Computed mean nearest-neighbour distance and surface energy of selected films with (100) faces that contain antimony

For 13 films with (100) faces that contain antimony, the mean nearest-neighbour distance and surface energy were calculated with MACE-MPA-0, using MACE 0.3.16, and are listed in the table.

```
crystal           crystal structure    film  mean nearest-neighbour distance (Å)  surface energy (J/m²)
SrCaSb(100)                  I4/mmm   4.8 Å                               3.1616                   0.42
BiSbTe3(100)                   Immm   4.6 Å                               2.8540                   0.17
NaMnSb(100)                  P4/nmm  10.8 Å                               2.8414                   0.55
In5BiSb4(100)                  Imm2   4.7 Å                               2.8407                   0.31
GaIn2Sb3(100)                 I-4m2   9.2 Å                               2.7647                   0.39
Ga3In2Sb5(100)                 Imm2   8.9 Å                               2.7027                   0.40
In5SbAs4(100)                 I-4m2   6.6 Å                               2.6693                   0.46
Al2InSb2As(100)               I-4m2   6.4 Å                               2.5984                   0.45
Ca4SbPO(100)                   I4mm   9.1 Å                               2.5766                   0.73
Ga2In3SbAs4(100)               Imm2   6.4 Å                               2.5705                   0.46
InCo2Sb(100)                   C2/m   6.0 Å                               2.5148                   1.10
Li3SbO4(100)                 I4/mmm   8.3 Å                               1.9880                   0.47
BSbO4(100)                      I-4   4.8 Å                               1.5083                   0.99
```

Crystals with a larger mean nearest-neighbour distance tend to have a lower surface energy. For NaMnSb(100) and Al2InSb2As(100), the relation is reversed. The mean nearest-neighbour distance of NaMnSb(100) is larger (2.8414 Å against 2.5984 Å), but its surface energy is higher (0.55 J/m² against 0.45 J/m²). The mean nearest-neighbour distance is largest for SrCaSb(100) and smallest for BSbO4(100), with values of 3.1616 Å and 1.5083 Å.